## Computed band gaps of crystals that contain oxygen

In this experiment 16 crystals that contain oxygen were calculated with r2SCAN+rVV10 in VASP, and their band gaps are set out below. The crystal structures had been relaxed beforehand with PBE. Unlike the other quantities, the mean atomic mass requires no calculation beyond the formula.

\begin{tabular}{lrrr}
\hline
crystal & structure & band gap (eV) & mean atomic mass (u) \\
\hline
Ba2LaCu3O7 & Pmmm & 0.000 & 55.1 \\
ZnWO3 & R-3c & 0.000 & 59.4 \\
Mo4O5 & I4/m & 0.000 & 51.5 \\
CaCo2CO & Fmmm & 0.000 & 37.2 \\
CaCdO2 & P4/mmm & 0.000 & 46.1 \\
BaSrHfTaO6 & F-43m & 0.000 & 68.0 \\
ScTiBi2O6 & R3 & 0.000 & 60.7 \\
MgCdSn2O6 & R3 & 2.168 & 47.0 \\
KV2SbO8 & R-3 & 3.008 & 32.6 \\
LaAsO3 & P2\_1/m & 3.034 & 52.4 \\
SrZrO3 & Imma & 4.061 & 45.4 \\
La2O3 & P-3m1 & 4.189 & 65.2 \\
La5YO9 & P3m1 & 4.210 & 61.8 \\
LuScO3 & C2/m & 4.580 & 53.6 \\
LiTaO3 & R-3 & 4.928 & 47.2 \\
SiO2 & P3\_121 & 6.129 & 20.0 \\
\hline
\end{tabular}

The mean atomic mass and the band gap show no evident connection here. Similar values of mean atomic mass need not imply similar values of band gap: MgCdSn2O6 and LiTaO3 have 47.0 u and 47.2 u, but 2.168 eV and 4.928 eV.